# Table of net spin moments per atom for crystals of three elements

For 17 crystals of three elements, the table gives the net spin moments per atom. The values come from calculations with revPBE, carried out in GPAW. The calculations start from structures relaxed with another method, PBEsol. No calculation enters the mean atomic mass. It is derived from the formula of each crystal.

```
crystal	net moment per atom (μB)	mean atomic mass (u)
NaCrO2 (C2/m)	0.00	27
LiCu2F5 (Cmcm)	0.25	29
ZnCoO2 (Cm)	0.00	39
Fe3NiB2 (Fmm2)	0.99	41
ZnCr2S4 (spinel)	0.86	43
VInO3 (R3c)	0.40	43
CdCo2O3 (P6_3mc)	0.99	46
MnCoP (P-62m)	0.98	48
MnCoS (half-Heusler)	1.33	49
CrAgS2 (R3m)	0.75	56
ScVAs2 (R-3m)	0.42	61
MnCoAs4 (P2/m)	0.15	69
MnCo6Pt (P4/mmm)	1.44	75
FeCo6Pt (P4/mmm)	1.60	76
InCoNi (P3m1)	0.00	77
MnZnTe2 (P-4m2)	0.00	94
ZnCoTe2 (P-4m2)	0.00	95
```

Averaged over the 4 crystals that contain zinc, the net spin moment per atom is 0.21 μB. For the remaining crystals the mean is 0.72 μB. The net spin moment per atom and the mean atomic mass show no clear relation in this table.